**Substitution energy and gap between filled and empty levels for a set of gold-doped crystals that contain oxygen**

Here we compare 12 gold-doped crystals that contain oxygen. For each one the table gives the substitution energy and gap between filled and empty levels. The values come from r2SCAN calculations in VASP.

```
crystal    crystal structure                      defect  substitution energy (eV)  gap between filled and empty levels (eV)
Al2O3                   R-3c  Au-doped, cell of 40 atoms                    10.934                                     1.272
BiFeO3                   R3c  Au-doped, cell of 40 atoms                     5.178                                     1.195
BeTeO4                   I-4  Au-doped, cell of 30 atoms                     7.345                                     0.885
Bi2SeO2               I4/mmm  Au-doped, cell of 25 atoms                     2.146                                     0.879
TiO2                I4_1/amd  Au-doped, cell of 30 atoms                    11.902                                     0.681
Ca2SnO4                 Pbam  Au-doped, cell of 28 atoms                     5.854                                     0.585
MgScGaO4                 R3m  Au-doped, cell of 28 atoms                     7.870                                     0.470
Mg2ZnO3                 P2/m  Au-doped, cell of 48 atoms                     5.355                                     0.462
SrTiO3                I4/mcm  Au-doped, cell of 40 atoms                    11.566                                     0.000
WO3                   P4/ncc  Au-doped, cell of 32 atoms                    12.940                                     0.000
MgZnGeO4                Imma  Au-doped, cell of 28 atoms                     5.334                                     0.000
Ti2MnNiO6                 R3  Au-doped, cell of 40 atoms                     3.852                                     0.000
```

- The gap between filled and empty levels of Au-doped BeTeO4 is 0.885 eV. The gap between filled and empty levels of Au-doped Bi2SeO2 is 0.879 eV, nearly the same. Yet the substitution energy is 7.345 eV for Au-doped BeTeO4 and 2.146 eV for Au-doped Bi2SeO2.
- We find no clear link between the gap between filled and empty levels and the substitution energy in these crystals.
- The mean gap between filled and empty levels is 0.227 eV for the 3 crystals that contain titanium and 0.639 eV for all others.

The defects are neutral. Their energies are for atoms exchanged with the pure elements.